The table lists 14 tellurium vacancies with their defect formation energy and outward shift of the neighbours. We calculate all values with MACE-MPA-0+D3(BJ) in MACE.

| crystal | crystal structure | defect | defect formation energy (eV) | mean outward shift of neighbours (Å) |
|---|---|---|---|---|
| BiSbTeSe2 | R3m | Te vacancy, cell of 34 atoms | 1.6 | -0.101 |
| Sc2Te3 | R-3m | Te vacancy (3-fold site), cell of 34 atoms | 2.6 | 0.241 |
| Bi5SbTe5Se | P3m1 | Te vacancy (site 1 of 5), cell of 35 atoms | 1.6 | -0.035 |
| BiSb5Te9 | P3m1 | Te vacancy (site 1 of 9), cell of 44 atoms | 1.4 | -0.076 |
| Al2TeSe | – | Te vacancy, sheet, cell of 35 atoms | 1.8 | -0.464 |
| Cd2Hg2TeSe3 | Pm | Te vacancy, cell of 31 atoms | 1.2 | -0.290 |
| WMo3Te2Se6 | P3m1 | Te vacancy (site 2 of 2), cell of 35 atoms | 2.0 | 0.049 |
| TeO2 | P4_32_12 | Te vacancy, cell of 23 atoms | 1.5 | 0.327 |
| Mg2ZnCdTe4 | Pm | Te vacancy (next to 1 Cd, 1 Mg and 2 Zn), cell of 31 atoms | 3.1 | -0.054 |
| InTe | R3m | Te vacancy (site 2 of 2), +1.2% biaxial strain in the (0001) plane, cell of 27 atoms | 1.4 | -0.515 |
| W2TeSeS2 | P3m1 | Te vacancy, cell of 23 atoms | 1.2 | -0.105 |
| InSbTe2Se | R3m | Te vacancy (site 2 of 4), cell of 29 atoms | 1.1 | 0.149 |
| MgZn2Te3 | P3m1 | Te vacancy (next to 1 Mg and 3 Zn), cell of 23 atoms | 3.4 | -0.095 |
| Mo2TeSeS2 | P3m1 | Te vacancy, cell of 23 atoms | 1.5 | -0.029 |

At the top of the outward shift of the neighbours scale stands the Te vacancy in TeO2, with 0.327 Å. At the bottom stands the Te vacancy in InTe, with -0.515 Å. The defect formation energy neither rises nor falls in any clear way with the outward shift of the neighbours here.